We report lattice parameter a, density of states near the Fermi level and Fermi velocity of 9 crystals of the CsCl type, all computed with r2SCAN+rVV10 using the unnamed plane-wave code.

| crystal | a (Å) | DOS within 0.2 eV of the Fermi level (states/eV per atom) | mean Fermi velocity (×10⁵ m/s) |
|---|---|---|---|
| BeNi | 2.5828 | 0.46 | 4.333 |
| GaCo | 2.8354 | 0.61 | 2.666 |
| LiPd | 2.9438 | 0.31 | 8.139 |
| CuPd | 2.9663 | 0.83 | 3.432 |
| HfPt | 3.3045 | 0.72 | 6.779 |
| CdAg | 3.3211 | 0.24 | 16.196 |
| ZrPt | 3.3315 | 0.91 | 5.967 |
| MgSc | 3.5896 | 1.06 | 3.622 |
| GdAg | 3.6267 | 1.03 | 4.363 |

Where the density of states near the Fermi level is higher, the lattice parameter a is usually larger too. The trend does not hold for GaCo and CdAg: with a higher density of states near the Fermi level (0.61 states/eV per atom against 0.24 states/eV per atom), GaCo has a smaller lattice parameter a (2.8354 Å against 3.3211 Å). Extremes of lattice parameter a: GdAg at 3.6267 Å and BeNi at 2.5828 Å.